For 15 germanium-doped crystals, the substitution energy and change in volume per atom were calculated with MACE-MPA-0. The program used was MACE 0.3.16. The table below shows the results.

```
crystal        crystal structure                                                                defect  substitution energy (eV)  change in volume (%)
Al2GaIn2N5                   R3m                                            Ge-doped, cell of 30 atoms                      -1.1                  -1.8
GaHg2PtPb2                  R-3m                                            Ge-doped, cell of 24 atoms                       0.5                  -0.1
Mo3Si                      Pm-3n                                            Ge-doped, cell of 32 atoms                       0.6                   0.3
GaAlN2                        Cm                                            Ge-doped, cell of 36 atoms                       0.9                   0.3
AlGa2In3As3P3                 Cm                                            Ge-doped, cell of 48 atoms                       1.1                   0.6
GaAl3N4                     P3m1                                            Ge-doped, cell of 32 atoms                       1.1                   0.5
SiPbC2                     P-4m2                                            Ge-doped, cell of 32 atoms                       1.2                   0.6
Al2AsP                       R3m                                            Ge-doped, cell of 28 atoms                       1.4                  -0.2
B6As                        R-3m                                            Ge-doped, cell of 28 atoms                       2.0                   3.5
Ca3PCl3                    Pm-3m                                            Ge-doped, cell of 28 atoms                       2.2                   1.6
Al4GaInN6                   P3m1                                            Ge-doped, cell of 36 atoms                       2.8                   1.0
Sc2Al3InN6                  P31m                                            Ge-doped, cell of 36 atoms                       4.2                   5.1
AlGaCu2O4                  P-3m1  Ge-doped, −1.2% biaxial strain in the (0001) plane, cell of 32 atoms                       4.4                   0.9
CsBe2BO3F2                   R32                                            Ge-doped, cell of 36 atoms                       4.5                   1.7
CaO                    rock salt                                            Ge-doped, cell of 54 atoms                       9.5                   3.5
```

The change in volume per atom is largest for Ge-doped Sc2Al3InN6, at 5.1 %, and smallest for Ge-doped Al2GaIn2N5, at -1.8 %. Crystals with a larger change in volume per atom mostly have a higher substitution energy as well. This is a tendency, not a strict rule.

The tendency does not hold for Ge-doped B6As and Ge-doped AlGaCu2O4. For Ge-doped B6As, the change in volume per atom is 3.5 % and the substitution energy is 2.0 eV. For Ge-doped AlGaCu2O4, they are 0.9 % and 4.4 eV. So Ge-doped B6As has the larger change in volume per atom but the lower substitution energy. If we take the 7 crystals that contain gallium, their average change in volume per atom is 0.2 %. The remaining crystals average 2.0 %.

The energies below describe neutral defects. Any atom added or removed is exchanged with the pure element.